# Band gap and formation energy of crystals of space group R32

The table below lists band gap and formation energy for 11 crystals of space group R32, all calculated with PBE in VASP 6.6.1.

| crystal | band gap (eV) | formation energy (eV/atom) |
|---|---|---|
| CaSc2HfO6 | 2.9 | -3.25 |
| LuScAl2O6 | 4.0 | -3.24 |
| BaSc2TiO6 | 2.0 | -3.04 |
| LaAl2FeO6 | 0.7 | -2.56 |
| SrHfFe2O6 | 0.0 | -2.09 |
| GaInO3 | 1.4 | -1.65 |
| ZrHf2S3 | 0.0 | -1.55 |
| YAl5N6 | 2.1 | -1.24 |
| HgPbO3 | 0.0 | -0.57 |
| K3ZnHg2Sb3 | 0.0 | -0.37 |
| Ag5Bi | 0.0 | 0.06 |

Of the crystals listed, Ag5Bi has the highest formation energy, 0.06 eV/atom, and CaSc2HfO6 the lowest, -3.25 eV/atom. In most cases, a crystal whose band gap is larger has a lower formation energy. Compared with LaAl2FeO6, YAl5N6 has a larger band gap, 2.1 eV against 0.7 eV. Even so, its formation energy of -1.24 eV/atom is higher than that of LaAl2FeO6, -2.56 eV/atom. Averaged over the 3 crystals that contain scandium, the formation energy is -3.18 eV/atom, against -1.25 eV/atom for the rest. Compared with measurements, band gaps from PBE are usually too small.